## Minimum optical phonon frequency, volume per atom and elastic constant C12 across a set of crystals that contain iron

Below, minimum optical phonon frequency, volume per atom and elastic constant C12 for 16 crystals that contain iron. All of it was calculated in MACE 0.3.16 at the MACE-MPA-0 level.

| crystal | structure | min. optical phonon at Γ (cm⁻¹) | volume per atom (Å³) | C12 (GPa) |
|---|---|---|---|---|
| MnFeTe2 | P-3m1 | 97.1 | 20.8 | 23 |
| La4MnFe3Si4 | P-4m2 | 29.1 | 19.8 | 32 |
| ZnFe2Se4 | spinel | 76.8 | 19.1 | 44 |
| Mn6Fe3Si2Ge | P-3m1 | 85.7 | 11.5 | 69 |
| ScFeAu2O4 | P-3m1 | 51.8 | 13.6 | 77 |
| Fe2CoPt | P4mm | 44.2 | 12.9 | 99 |
| Sr3Fe2CuO6 | P4/mmm | 73.8 | 14.2 | 103 |
| FeNi2 | CdI2 type | 112.0 | 11.3 | 120 |
| Fe3Ni4Pt | R-3m | 96.1 | 12.1 | 129 |
| TiFe2Pd | P4mm | 130.5 | 13.7 | 135 |
| Fe3Co2Pt | P-3m1 | 118.7 | 12.6 | 159 |
| FeNi4Cu2Pt | P4mm | 108.3 | 12.0 | 168 |
| FeMoP2 | P-3m1 | 162.9 | 12.8 | 178 |
| FePd3Pt4 | P-4m2 | 85.1 | 15.1 | 191 |
| FeCoRuSi | F-43m | 210.3 | 12.2 | 194 |
| TiFeNiPt | P4mm | 125.2 | 13.7 | 224 |

TiFeNiPt has the highest elastic constant C12 in the table, 224 GPa, while MnFeTe2 has the lowest, 23 GPa. On the whole, the crystals with a higher minimum optical phonon frequency are also the ones with a higher elastic constant C12.

MnFeTe2 breaks this: its minimum optical phonon frequency is higher than that of Fe2CoPt, 97.1 cm⁻¹ against 44.2 cm⁻¹, yet its elastic constant C12 is lower, 23 GPa against 99 GPa. Mn6Fe3Si2Ge and FePd3Pt4 match in minimum optical phonon frequency, 85.7 cm⁻¹ to 85.1 cm⁻¹, yet differ clearly in elastic constant C12, 69 GPa to 191 GPa. Whether all of these crystals can be made is not something these calculations show. Some exist only on paper so far.